**Crystals of two elements: density, formation energy and bulk modulus**

For 16 crystals of two elements, the density, formation energy and bulk modulus were computed at the HSE06 level with the unnamed plane-wave code. The results are collected in the table.

```
crystal           density (g/cm³)  formation energy (eV/atom)  bulk modulus (GPa)
In5Ag (P4/mmm)              7.615                       0.001                43.2
Y2Se3 (P-3m1)               5.139                      -2.014                59.4
ZnSe (R3m)                  5.172                      -0.871                62.0
AuPb (NiAs type)           13.202                      -0.076                66.5
AuSn (NiAs type)           11.390                      -0.135                82.3
Ti2In (P6_3/mmc)            6.383                      -0.150               118.6
NiGe2 (fluorite)            7.393                      -0.154               120.8
PdGe (Pnma)                 9.290                      -0.573               138.2
Y2O3 (Pnma)                 5.889                      -3.614               151.3
NbGe2 (I4/mmm)              8.203                      -0.321               159.0
Al2Ru (Fddd)                6.298                      -0.882               187.5
TaNb (R-3m)                12.349                       0.055               200.1
Ta5Nb (R-3m)               14.912                       0.063               205.2
Nb3W (Fm-3m)               11.187                      -0.017               213.1
InPt7 (Fm-3m)              19.704                      -0.260               245.9
RuO2 (rutile)               7.218                      -0.983               302.4
```

Among the crystals listed, Ta5Nb has the highest formation energy, at 0.063 eV/atom, and Y2O3 the lowest, at -3.614 eV/atom. Crystals with a higher density tend to have a higher formation energy as well. Against this trend, the formation energy of InPt7 (-0.260 eV/atom) is lower than that of In5Ag (0.001 eV/atom), even though the density of InPt7 (19.704 g/cm³) is higher than that of In5Ag (7.615 g/cm³).